Each row gives the surface energy, density of states near the Fermi level, work function and mean nearest-neighbour distance of one of 8 films that contain carbon, as calculated with r2SCAN in the unnamed code.

```
crystal         crystal structure   film  surface energy (J/m²)  DOS within 0.2 eV of the Fermi level (states/eV per atom)  work function (eV)  mean nearest-neighbour distance (Å)
ZrC(110)                rock salt  8.3 Å                  3.481                                                        0.4                 3.5                                 2.27
Hf2TiCN2(010)                Imm2  4.5 Å                  1.775                                                        0.5                 2.4                                 2.16
TiNbC2(110)                P4/mmm  4.4 Å                  1.803                                                        0.3                 3.6                                 2.13
MoC(11-20)                WC type  8.7 Å                  3.580                                                        0.4                 4.3                                 2.12
TaMoCN(11-20)               P-6m2  7.2 Å                  1.319                                                        0.3                 3.7                                 2.06
VMoC(100)                   I-4m2  8.3 Å                  2.271                                                        0.9                 4.3                                 2.02
ScGa3C3(11-20)              P-6m2  3.4 Å                  0.565                                                        0.5                 3.9                                 1.98
TiCrC2(11-20)                R-3m  4.4 Å                  3.116                                                        0.5                 4.3                                 1.98
```

Mean nearest-neighbour distance and work function tend to move in opposite directions in this table. The tendency fails for MoC(11-20) and ScGa3C3(11-20). Although MoC(11-20) has the larger mean nearest-neighbour distance (2.12 Å against 1.98 Å), its work function is larger (4.3 eV against 3.9 eV).